For 7 sheets that contain sulfur, the table gives the minimum direct gap and effective hole mass as calculated with LDA in VASP. All structures come from a prior relaxation with PBE+D3(BJ).

```
crystal           form  minimum direct gap (eV)  hole mass (mₑ)
GaS           3 layers                      1.8           5.372
GaInSeS       3 layers                      0.9           2.039
WMoSe3S       4 layers                      0.7           1.031
W2SeS3        3 layers                      1.2           0.776
HfPtSe3S      2 layers                      0.5           0.527
W3Se2S4   single layer                      1.9           0.456
ZrSnSe3S      2 layers                      0.8           0.281
```

We find no clear link between effective hole mass and minimum direct gap in these data. The table places W3Se2S4 at one end of the minimum direct gap range, with 1.9 eV, and HfPtSe3S at the other, with 0.5 eV.